## Table of minimum direct gap, density, effective hole mass and mean nearest-neighbour distance for crystals that contain oxygen

This section reports minimum direct gap, density, effective hole mass and mean nearest-neighbour distance of 9 crystals that contain oxygen, computed with PBEsol in GPAW 26.7.0.

| crystal | minimum direct gap (eV) | density (g/cm³) | hole mass (mₑ) | mean nearest-neighbour distance (Å) |
|---|---|---|---|---|
| KNaH2O2 (Pm) | 2.88 | 2.024 | 1.6 | 1.461 |
| YScAl2O6 (P4/mmm) | 2.50 | 4.838 | 0.7 | 1.970 |
| LaScAl2O6 (P4/mmm) | 2.19 | 5.462 | 0.8 | 2.000 |
| ZrTiSn2O6 (R3m) | 2.19 | 5.889 | 0.7 | 1.999 |
| TiGe3O6 (P4/mmm) | 1.87 | 5.504 | 1.4 | 2.029 |
| ScTaSn2O6 (Fm-3m) | 1.77 | 7.060 | 0.4 | 2.161 |
| ScAlBi2O6 (P-6m2) | 1.51 | 7.119 | 1.4 | 2.047 |
| Sr2TiPbO6 (P4mm) | 1.47 | 6.263 | 1.4 | 2.094 |
| BaTiSO2 (P4/mmm) | 0.81 | 5.211 | 0.6 | 2.279 |

The mean nearest-neighbour distance and the minimum direct gap broadly move in opposite directions: a larger mean nearest-neighbour distance usually comes with a smaller minimum direct gap. The tendency does not hold for ScTaSn2O6 compared with ScAlBi2O6. With a larger mean nearest-neighbour distance (2.161 Å, against 2.047 Å for ScAlBi2O6), ScTaSn2O6 has a larger minimum direct gap, 1.77 eV against 1.51 eV.